For 11 films with (100) faces, work function and density of states near the Fermi level as calculated with r2SCAN+rVV10 using the unnamed code.

```
crystal        crystal structure                    film  work function (eV)  DOS within 0.2 eV of the Fermi level (states/eV per atom)
ThCoSi3(100)                I4mm                  10.3 Å                4.06                                                      0.376
NiSi(100)                   Pmmn                  13.3 Å                4.91                                                      0.296
NiPdSi2(100)              Pmn2_1                  10.1 Å                4.82                                                      0.363
CoAuSi2(100)              Pmn2_1                   7.0 Å                4.88                                                      0.401
Ti2In5(100)               P4/mbm                  14.9 Å                3.95                                                      0.815
RuWO4(100)                     –  10 Å, O at the surface                5.69                                                      0.589
ZrNi2Si2(100)             I4/mmm                   9.3 Å                4.67                                                      0.666
Ti2BC(100)                P2_1/m                  13.1 Å                3.23                                                      0.276
YRh2Ge2(100)              I4/mmm                   6.1 Å                4.29                                                      0.544
V8N(100)                P4_2/mnm                  12.9 Å                4.86                                                      1.030
La2Ni2Sn(100)             P4/mbm                  11.2 Å                2.47                                                      0.596
```

In this table, work function does not follow density of states near the Fermi level in any clear way. Mean density of states near the Fermi level: 0.420 states/eV per atom for the 5 crystals that contain silicon, 0.642 states/eV per atom for the rest. V8N(100) tops the table in density of states near the Fermi level with 1.030 states/eV per atom, and Ti2BC(100) comes last with 0.276 states/eV per atom.